### Computed surface energy and work function of films with (10-11) faces

We calculated surface energy and work function for 17 films with (10-11) faces. The method was PBEsol and the program was Quantum ESPRESSO 7.5. The results are collected in the table below.

| crystal | crystal structure | film | surface energy (J/m²) | work function (eV) |
|---|---|---|---|---|
| Al4Cd(10-11) | R-3m | 10.0 Å | 0.877 | 4.1 |
| BaTl2(10-11) | P6_3/mmc | 8.0 Å | 0.659 | 3.2 |
| Rh(10-11) | hcp | 12.3 Å | 2.532 | 5.2 |
| Al3Ni2(10-11) | R-3m | 9.5 Å | 1.607 | 4.4 |
| GeP3(10-11) | R-3m | 10.3 Å | 0.565 | 4.5 |
| AlCu4(10-11) | R-3m | 4.5 Å | 1.521 | 4.4 |
| VCo6Ge6(10-11) | P6/mmm | 3.7 Å | 1.728 | 4.6 |
| Al(10-11) | hcp | 10.9 Å | 1.011 | 4.1 |
| Ni2Pt(10-11) | P-3m1 | 4.3 Å | 2.443 | 5.3 |
| NiCu4(10-11) | R-3m | 4.3 Å | 2.072 | 4.7 |
| Ni3S2(10-11) | R32 | 12.0 Å | 0.904 | 4.7 |
| Ta2NbC3(10-11) | P-62m | 5.0 Å | 2.436 | 4.8 |
| RhPb(10-11) | P6/mmm | 12.1 Å | 1.227 | 4.2 |
| Ag(10-11) | R-3m | 12.3 Å | 1.042 | 4.5 |
| LaAu2(10-11) | P6/mmm | 10.8 Å | 0.848 | 3.3 |
| Li3In2(10-11) | R-3m | 3.9 Å | 0.789 | 2.8 |
| PdIr(10-11) | R-3m | 7.1 Å | 2.358 | 5.2 |

Sorting the rows by surface energy reveals a pattern. Crystals whose surface energy is higher tend to have a work function that is larger, though not in every case. Al3Ni2(10-11) and Ni3S2(10-11) go against this tendency. Al3Ni2(10-11) has the higher surface energy of the two (1.607 J/m² and 0.904 J/m²), but its work function of 4.4 eV is smaller than that of Ni3S2(10-11), which is 4.7 eV.